## Crystals of space group R-3m: Young's modulus and elastic constant C33

LDA calculations in GPAW 26.7.0 gave the Young's modulus and elastic constant C33 listed here for 13 crystals of space group R-3m.

| crystal | Young's modulus (GPa) | C33 (GPa) |
|---|---|---|
| SiGe | 142 | 177.98 |
| GaCuO2 | 175 | 559.25 |
| RbScSe2 | 73 | 92.64 |
| AlCuO2 | 228 | 636.99 |
| NaYS2 | 86 | 74.59 |
| NaTlF4 | 75 | 92.44 |
| ScInN2 | 297 | 378.54 |
| LiAlTe2 | 75 | 62.76 |
| AlAuO2 | 211 | 548.19 |
| Si3Sn | 117 | 150.80 |
| LiAlSe2 | 102 | 88.71 |
| SrCaO2 | 178 | 205.16 |
| CuScO2 | 131 | 432.44 |

On the whole, the elastic constant C33 is higher where the Young's modulus is higher. Compare NaYS2 and RbScSe2: the Young's modulus of NaYS2 is higher (86 GPa against 73 GPa), but its elastic constant C33 is lower (74.59 GPa against 92.64 GPa). Likewise, ScInN2 has a higher Young's modulus than GaCuO2 (297 GPa against 175 GPa), yet its elastic constant C33 is lower, at 378.54 GPa against 559.25 GPa. At 297 GPa, the Young's modulus of ScInN2 is the highest in the table. At 73 GPa, that of RbScSe2 is the lowest. Compare GaCuO2 and SrCaO2: nearly equal Young's modulus (175 GPa, 178 GPa), clearly different elastic constant C33 (559.25 GPa, 205.16 GPa). The 5 crystals that contain oxygen have a mean Young's modulus of 185 GPa, the others one of 121 GPa.